Results for point defects in crystals that contain chlorine: maximum atomic spin moment and gap between filled and empty levels

The table below gives the maximum atomic spin moment and gap between filled and empty levels of 9 point defects in crystals that contain chlorine. All values were calculated with r2SCAN in GPAW 26.7.0.

| crystal | crystal structure | defect | max. spin moment of an atom (μB) | gap between filled and empty levels (eV) |
|---|---|---|---|---|
| CaCl2 | Pnnm | Cl vacancy, cell of 23 atoms | 0.03 | 1.06 |
| KCl | rock salt | K vacancy, cell of 31 atoms | 0.05 | 0.00 |
| Cs2BrCl | P4/mmm | Cs vacancy, cell of 31 atoms | 0.06 | 0.00 |
| InCl3 | – | Zn-doped, sheet, cell of 32 atoms | 0.06 | 0.00 |
| Na4AgCl5 | Immm | S-doped, cell of 30 atoms | 0.20 | 0.45 |
| NaCl | rock salt | Cl interstitial, cell of 33 atoms | 0.23 | 1.30 |
| PbCl2 | Pnma | Ga-doped, cell of 24 atoms | 0.35 | 1.17 |
| BaClF | P4/nmm | Se-doped, cell of 24 atoms | 0.36 | 0.82 |
| CoH4Cl2O2 | C2/m | 25% Te | 2.43 | 0.00 |

Knowing the maximum atomic spin moment of a crystal in this table tells little about its gap between filled and empty levels.